The following table gives 8 crystals of space group P-3m1 together with their elastic constant C12 and volume per atom, as obtained from PET-OMAD-S calculations run in UPET.

| crystal | C12 (GPa) | volume per atom (Å³) |
|---|---|---|
| TiAl2Ru3 | 138.1 | 13.47 |
| Al2CuPd | 124.1 | 15.74 |
| ZnGa2Pt | 78.7 | 17.39 |
| W2MoO9 | 114.4 | 13.73 |
| Y3Mg2Zn | 30.3 | 24.82 |
| SnPb2Te2S | 24.9 | 29.97 |
| Sc3Si2Cl | 44.3 | 19.67 |
| Al2CuAu | 110.9 | 16.51 |

Of all the crystals in the table, TiAl2Ru3 has the highest elastic constant C12, at 138.1 GPa, and SnPb2Te2S the lowest elastic constant C12, at 24.9 GPa. A larger volume per atom and a lower elastic constant C12 tend to go together in these crystals, even if not every crystal fits the pattern. One exception is worth pointing out: Al2CuPd has a larger volume per atom than W2MoO9 (15.74 Å³ against 13.73 Å³), but its elastic constant C12 is higher, 124.1 GPa compared with 114.4 GPa.